# Transverse speed of sound, longitudinal speed of sound, volume per atom and Poisson's ratio for crystals of space group R3c

Each of the 6 crystals of space group R3c below appears with its transverse speed of sound, longitudinal speed of sound, volume per atom and Poisson's ratio, computed with LDA in SIESTA 5.4.2.

| crystal | transverse speed of sound (km/s) | longitudinal speed of sound (km/s) | volume per atom (Å³) | Poisson's ratio |
|---|---|---|---|---|
| NaBiO3 | 2.8 | 4.965 | 13.15 | 0.277 |
| Zr3CN | 3.8 | 7.040 | 14.36 | 0.287 |
| LiTaO3 | 3.5 | 5.886 | 10.18 | 0.225 |
| LiNbO3 | 4.0 | 6.915 | 10.24 | 0.249 |
| LiBiO3 | 2.9 | 4.870 | 11.44 | 0.226 |
| ScInO3 | 3.5 | 6.977 | 11.92 | 0.327 |

- Among these crystals, the largest volume per atom belongs to Zr3CN, at 14.36 Å³, and the smallest to LiTaO3, at 10.18 Å³.
- Crystals with a larger volume per atom mostly have a higher Poisson's ratio as well.
- For NaBiO3 and ScInO3, the tendency is reversed. Although NaBiO3 has the larger volume per atom (13.15 Å³ against 11.92 Å³), its Poisson's ratio of 0.277 is lower than that of ScInO3, 0.327.